Calculations with PBEsol in VASP 6.6.1 have now been completed for 18 crystals with the Heusler structure, and the table presents the resulting lattice parameter a and shear modulus.

```
crystal,a (Å),shear modulus (GPa)
Li2TlPb,6.940,13.6
ScInAu2,6.686,29.0
ScInNi2,6.186,58.5
HfAlCu2,6.134,55.1
Mn2ReSi,5.704,115.8
HfBe2Co,5.661,37.0
TiV2W,6.121,56.3
TaV2W,6.176,60.1
TiTaFe2,5.946,79.5
ZrZnAg2,6.504,26.5
Li2InAg,6.390,20.8
VAlCo2,5.684,109.1
Cs2HgS,8.278,8.5
Cs2IBr,8.789,6.9
AgAuPd2,6.309,32.6
VGaNi2,5.724,41.4
LiLuCu2,6.361,3.1
ScPd2Sn,6.496,35.6
```

The shear modulus ranges from 3.1 GPa for LiLuCu2 to 115.8 GPa for Mn2ReSi. Where the lattice parameter a is larger, the shear modulus is usually lower. One departure from the trend concerns TaV2W and HfBe2Co. With a lattice parameter a of 6.176 Å, TaV2W lies above HfBe2Co at 5.661 Å, but its shear modulus, 60.1 GPa, is higher than that of HfBe2Co, 37.0 GPa. VAlCo2 and VGaNi2 have nearly the same lattice parameter a (5.684 Å and 5.724 Å) but clearly different values of shear modulus (109.1 GPa and 41.4 GPa). For the 3 entries that contain lithium, the mean shear modulus amounts to 12.5 GPa, as against 50.1 GPa for the remainder.